### The minimum direct gaps of crystals of space group P4/mmm

VASP was used to compute the minimum direct gaps of 10 crystals of space group P4/mmm with TPSS. The table collects the results. The structures themselves were not relaxed here. That was done before, with PBE. One column needs no calculation. The mean atomic mass comes straight from the formula.

| crystal | mean atomic mass (u) | minimum direct gap (eV) |
|---|---|---|
| Pb2TeS | 143.5 | 0.2 |
| Tl5ICl4 | 129.1 | 2.6 |
| BaSrHf2O6 | 67.8 | 4.0 |
| Sr2HfPbO6 | 65.7 | 1.3 |
| Cs2LiLaCl6 | 62.4 | 3.7 |
| SrCaHf2O6 | 58.1 | 3.9 |
| KLaSn2O6 | 51.1 | 1.9 |
| NaLaSn2O6 | 49.5 | 2.1 |
| LiLaSn2O6 | 47.9 | 2.2 |
| SrCaZr2O6 | 40.6 | 3.5 |

Does the minimum direct gap follow the mean atomic mass here? Not in any clear way.